**Crystals of space group P4/mcc, volume per atom and lattice parameter c from calculation**

Listed are 6 crystals of space group P4/mcc with their volume per atom and lattice parameter c, as calculated with PBEsol in CP2K.

| crystal | volume per atom (Å³) | c (Å) |
|---|---|---|
| TaTe4 | 29.69 | 6.8209 |
| CoW4P | 13.80 | 4.8788 |
| Hf4CoP | 17.46 | 5.3395 |
| Nb4CoP | 15.42 | 4.9858 |
| Ta4CoP | 15.24 | 4.9493 |
| NbTe4 | 29.59 | 6.8322 |

- CoW4P has the smallest volume per atom (13.80 Å³), and TaTe4 the largest (29.69 Å³).
- Lattice parameter c and volume per atom tend to rise together, a larger lattice parameter c mostly going with a larger volume per atom.
- NbTe4 departs from this: its lattice parameter c is larger than that of TaTe4 (6.8322 Å against 6.8209 Å), yet its volume per atom is smaller (29.59 Å³ against 29.69 Å³).